# Calculated values of substitution energy, change in volume per atom and distance to the site's neighbours for silver-doped crystals that contain iridium

The substitution energy, change in volume per atom and distance to the site's neighbours of 7 silver-doped crystals that contain iridium are listed in the table below. All values were calculated with PET-OMAD-S in UPET.

```
crystal,crystal structure,defect,substitution energy (eV),change in volume (%),mean distance to neighbours (Å)
LiBeCuIr,F-43m,"Ag-doped, cell of 32 atoms",0.377,1.52,2.4412
PdIr2,I4/mmm,"Ag-doped, cell of 27 atoms",1.114,0.50,2.7313
Ni2Ir3RuSi3,P3m1,"Ag-doped, cell of 36 atoms",1.601,0.92,2.6527
PtIrMo6,Pm-3,"Ag-doped, cell of 32 atoms",1.973,0.22,2.7879
IrRu,R-3m,"Ag-doped, cell of 32 atoms",1.335,0.60,2.7372
Zr2Ir,I4/mcm,"Ag-doped, cell of 24 atoms",2.007,0.21,2.8412
Rh2IrSn,I4/mmm,"Ag-doped, cell of 32 atoms",0.014,0.60,2.8124
```

The change in volume per atom is largest for Ag-doped LiBeCuIr (1.52 %) and smallest for Ag-doped Zr2Ir (0.21 %). In most cases, the distance to the site's neighbours is smaller where the change in volume per atom is larger. Counter to the trend, Ag-doped Rh2IrSn shows a distance to the site's neighbours of 2.8124 Å, which is larger than the 2.7313 Å found for Ag-doped PdIr2, even though Ag-doped Rh2IrSn has the larger change in volume per atom (0.60 % against 0.50 %).